Maximum atomic spin moments of crystals of four elements

We calculated the maximum atomic spin moments of 20 crystals of four elements with PBE, using CP2K, and list them in the table. The calculations use crystal structures that had already been relaxed with another method, PBE+D3(BJ). The mean atomic mass listed here follows from the formula and is not an outcome of the calculations.

```
crystal               mean atomic mass (u)  max. spin moment of an atom (μB)
Sr3Fe2I2O5 (I4/mmm)                     59                              3.62
Zr3VSe6S2 (Pm)                          72                              1.55
V2W2Se7S (P3m1)                         88                              1.07
VW3SeS7 (P3m1)                          75                              0.97
Zr2VTe3Se3 (P3m1)                       95                              1.78
TiVSe2S2 (P3m1)                         53                              1.04
ReMoTeS3 (P3m1)                         84                              0.33
VW3Se3S5 (P3m1)                         83                              0.93
VReSe2S2 (P3m1)                         77                              0.00
ZrVSe2S2 (P3m1)                         61                              1.47
V2WMoS8 (P3m1)                          53                              0.97
VBi2SbI2 (P-6m2)                       141                              2.74
VW2MoSe8 (P3m1)                         96                              1.19
Sr3Fe2Cl2O5 (I4/mmm)                    44                              3.59
ReW3Se2S6 (P3m1)                        91                              0.41
Ti2VMoS8 (P3m1)                         42                              1.04
Zr3V2Se8S2 (P3m1)                       71                              1.57
VMo3Se4S4 (P3m1)                        65                              1.03
TiV3Se4S4 (P-6m2)                       54                              1.09
NbRe3Se4S4 (P3m1)                       91                              0.00
```

The mean maximum atomic spin moment is 0.90 μB for the 15 crystals that contain sulfur and 2.58 μB for those that do not. The mean atomic mass does not follow the maximum atomic spin moment in any clear way here.